Calculated transverse speed of sound and longitudinal speed of sound of crystals that contain mercury

This page gathers transverse speed of sound and longitudinal speed of sound for 18 crystals that contain mercury. None of these numbers are measured. They come from Stillinger-Weber calculations run in LAMMPS 22 Jul 2025.

```
crystal        structure  transverse speed of sound (km/s)  longitudinal speed of sound (km/s)
Hg4TeSe3              Cm                               1.4                               2.953
Hg4TeSe3            Pmm2                               1.4                               2.953
ZnCdHg4Te6            Cm                               1.5                               2.990
Hg2TeS               R3m                               1.4                               3.004
Hg4TeSe2S           P3m1                               1.5                               3.013
HgSe            wurtzite                               1.5                               3.050
ZnHg3Te3S           Pmm2                               1.5                               3.104
Hg5Se4S            I-4m2                               1.6                               3.148
Hg6TeSe3S2            C2                               1.5                               3.157
Hg4TeSeS2           Pmm2                               1.5                               3.177
Cd3HgTe4           P-43m                               1.7                               3.235
Cd2Hg5Se7            R3m                               1.7                               3.286
Zn3CdHgTe5            Cc                               1.7                               3.425
Hg4SeS3               Cm                               1.7                               3.461
Cd4HgTe2Se3           Cm                               1.9                               3.557
ZnHgSe2           Pna2_1                               1.8                               3.561
Cd3Hg3TeSe2S3       P31m                               2.0                               3.692
ZnCd4HgSe5S           P1                               2.3                               4.028
```

Crystals with a higher longitudinal speed of sound tend to have a higher transverse speed of sound as well, though not in every case. Not every pair follows this. For Hg4TeSeS2 the longitudinal speed of sound is 3.177 km/s and the transverse speed of sound is 1.5 km/s. For Hg5Se4S they are 3.148 km/s and 1.6 km/s. So the higher longitudinal speed of sound here comes with the lower transverse speed of sound. The mean longitudinal speed of sound is 3.459 km/s for the 7 crystals that contain cadmium and 3.144 km/s for all others.